Calculated bulk modulus, mean nearest-neighbour distance, entropy at 298 K and Grüneisen parameter for a set of crystals of space group P2_13

The following table summarizes calculated bulk modulus, mean nearest-neighbour distance, entropy at 298 K and Grüneisen parameter for 13 crystals of space group P2_13. The calculations employed PBEsol as implemented in VASP.

| crystal | bulk modulus (GPa) | mean nearest-neighbour distance (Å) | entropy at 298 K (J/(K·mol of atoms)) | Grüneisen parameter at 300 K |
|---|---|---|---|---|
| TiSO | 154.1 | 2.11 | 19.05 | 1.14 |
| HfSO | 154.2 | 2.22 | 23.12 | 1.02 |
| NiAsS | 129.8 | 2.31 | 26.67 | 1.38 |
| CoSbS | 135.6 | 2.35 | 25.71 | 1.47 |
| RuSi | 231.3 | 2.38 | 22.40 | 1.42 |
| NiAsSe | 120.6 | 2.39 | 30.97 | 1.43 |
| NiSbS | 114.8 | 2.40 | 30.50 | 1.51 |
| IrAsSe | 174.9 | 2.45 | 28.23 | 1.45 |
| GaRh | 195.9 | 2.51 | 32.13 | 2.01 |
| PdSi | 173.0 | 2.56 | 34.24 | 2.54 |
| IrSbSe | 150.6 | 2.56 | 31.81 | 1.47 |
| GaPt | 195.7 | 2.59 | 38.59 | 2.61 |
| PdBiSe | 95.3 | 2.64 | 41.44 | 1.48 |

No consistent trend connects the bulk modulus with the entropy at 298 K in the present data.